The table lists the mean nearest-neighbour distance and density of states near the Fermi level of 12 films that contain tantalum, calculated with PBEsol in VASP 6.6.1.

\begin{tabular}{lrrrr}
\hline
crystal & crystal structure & film & mean nearest-neighbour distance (Å) & DOS within 0.2 eV of the Fermi level (states/eV per atom) \\
\hline
TaCo3(111) & Cu3Au type & 6.2 Å & 2.487 & 1.77 \\
TiTa2Mo3(010) & – & 14 Å, Ti at the surface & 2.704 & 0.99 \\
TiTaAlSi(11-20) & – & 7 Å, Al at the surface & 2.510 & 0.92 \\
Hf2TiTaSi4(100) & – & 7 Å, Ta at the surface & 2.484 & 0.62 \\
TaNbCN(11-20) & R-3m & 4.7 Å & 2.138 & 0.61 \\
TaN(10-10) & NiAs type & 5.1 Å & 2.107 & 0.57 \\
TaB(001) & Cmcm & 4.7 Å & 2.065 & 0.38 \\
Ta2MoCN2(010) & Amm2 & 18.2 Å & 2.035 & 0.38 \\
Hf3Ta2Si10(001) & – & 9 Å, Ta at the surface & 2.512 & 0.35 \\
HfTa4C5(100) & C2/m & 18.3 Å & 2.158 & 0.33 \\
TaB2(11-20) & P6/mmm & 4.6 Å & 1.976 & 0.32 \\
Ta2N3(100) & Pnma & 8.2 Å & 2.018 & 0.27 \\
\hline
\end{tabular}

The mean nearest-neighbour distance and the density of states near the Fermi level mostly increase together across the table. Hf3Ta2Si10(001) and TaNbCN(11-20) go the other way. Hf3Ta2Si10(001) has the larger mean nearest-neighbour distance, 2.512 Å against 2.138 Å, and still its density of states near the Fermi level is lower, 0.35 states/eV per atom against 0.61 states/eV per atom. We see a further exception in HfTa4C5(100) versus TaB(001). The mean nearest-neighbour distance of HfTa4C5(100) is larger (2.158 Å against 2.065 Å for TaB(001)), and still the density of states near the Fermi level of HfTa4C5(100) is lower, at 0.33 states/eV per atom against 0.38 states/eV per atom.